For 11 crystals that contain iron, the bulk modulus and Young's modulus were obtained from EAM calculations carried out with LAMMPS 22 Jul 2025, and the results are collected in the following table. Mean atomic masses are fixed by the chemical formula and therefore require no calculation.

```
crystal              bulk modulus (GPa)  mean atomic mass (u)  Young's modulus (GPa)
Fe3CoPt8 (P2/m)                     258                148.93                    201
Fe3Ni8Pt (C2/m)                     172                 69.35                    178
Fe5Co4Ni3Pt2 (P4mm)                 191                 77.23                    173
FeCo9 (Amm2)                        182                 58.62                    164
Fe4Ni7Pt5 (P-4m2)                   192                100.60                    149
FeCo2Ni3Pd2 (Pm)                    154                 70.33                    148
Fe2Ni2Pt (R-3m)                     159                 84.83                    131
Fe2Pd (C2/c)                        158                 72.70                    122
FeCo2Au4 (R-3m)                     169                137.37                    121
Fe8Co4Ni3Pd (Pmm2)                  142                 60.31                    118
Fe2CoCu (Pmmm)                      132                 58.54                    110
```

The bulk modulus ranges from 132 GPa for Fe2CoCu to 258 GPa for Fe3CoPt8. As a rule, those crystals whose bulk modulus is higher also have a Young's modulus that is higher.

Not every pair follows the trend. Fe4Ni7Pt5, whose bulk modulus is higher than that of Fe3Ni8Pt (192 GPa versus 172 GPa), has a Young's modulus of 149 GPa, which is lower than the 178 GPa found for Fe3Ni8Pt. A similar bulk modulus does not imply a similar Young's modulus: Fe3Ni8Pt and FeCo2Au4 have bulk moduli of 172 GPa and 169 GPa but Young's moduli of 178 GPa and 121 GPa. For the 5 crystals that contain platinum, the bulk modulus averages 194 GPa. The other crystals have a mean value of 156 GPa.